**Data brief: mean nearest-neighbour distance, elastic constant C12 and density of crystals that contain tin**

Each row is one of 9 crystals that contain tin. The columns give mean nearest-neighbour distance, elastic constant C12 and density. Every value was calculated with PET-OMAD-S, using UPET 0.3.1.

| crystal | structure | mean nearest-neighbour distance (Å) | C12 (GPa) | density (g/cm³) |
|---|---|---|---|---|
| Zn2SiSnSb4 | I-4 | 2.6311 | 40.02 | 5.5 |
| ScPd2Sn | Heusler | 2.8101 | 118.04 | 9.2 |
| Ta3GeSnC3 | R3m | 2.1257 | 105.06 | 10.0 |
| Mg3Sn | Cu3Au type | 3.1343 | 38.52 | 3.7 |
| Ti4ZnSnN2 | P-6m2 | 2.2653 | 97.05 | 6.3 |
| SiSnS4 | I-4 | 2.1803 | 0.50 | 3.1 |
| PtSn3SeS7 | R3m | 2.4733 | 18.96 | 5.2 |
| CdSnP2 | I-42d | 2.5273 | 46.96 | 4.9 |
| CdSnF6 | R-3 | 2.0130 | -5.63 | 4.6 |

The density and the elastic constant C12 tend to rise together. Crystals with a higher density mostly have a higher elastic constant C12. Zn2SiSnSb4 and CdSnP2 form an exception. Zn2SiSnSb4 has a higher density (5.5 g/cm³ against 4.9 g/cm³). Its elastic constant C12 is lower all the same (40.02 GPa against 46.96 GPa).